For 10 point defects in crystals that contain tellurium, the distance to the site's neighbours, density of states near the Fermi level and change in volume per atom were calculated with PBEsol in the unnamed code. The values are given below.

```
crystal	crystal structure	defect	mean distance to neighbours (Å)	DOS within 0.4 eV of the Fermi level (states/eV per atom)	change in volume (%)
Sn2TeS3	Ima2	25% Bi	2.87	0.283	3.08
ThSbTe	P4/nmm	La-doped, cell of 24 atoms	3.29	0.480	0.47
ThBaTe4	C2/m	I-doped, cell of 36 atoms	3.27	0.143	0.38
Cd4TeS3	R-3m	In-doped, cell of 32 atoms	2.71	0.132	0.39
GeSb2Te4	R-3m	Mg-doped, cell of 28 atoms	2.99	0.392	-0.45
CdCu2SnTe2Se2	Fmm2	Cl-doped, cell of 32 atoms	2.64	0.310	-1.40
NiTe	NiAs type	Cu-doped, +0.5% biaxial strain in the (0001) plane, cell of 32 atoms	2.66	0.611	0.36
AlAgTe2	Pm	Cd-doped, cell of 32 atoms	2.91	0.433	0.82
PdTe2	CdI2 type	8.33% I	2.77	0.490	1.19
GaIn3Te4	P-1	Cd-doped, cell of 32 atoms	3.02	0.387	-0.55
```

Sorting by the distance to the site's neighbours gives no clear ordering of the change in volume per atom.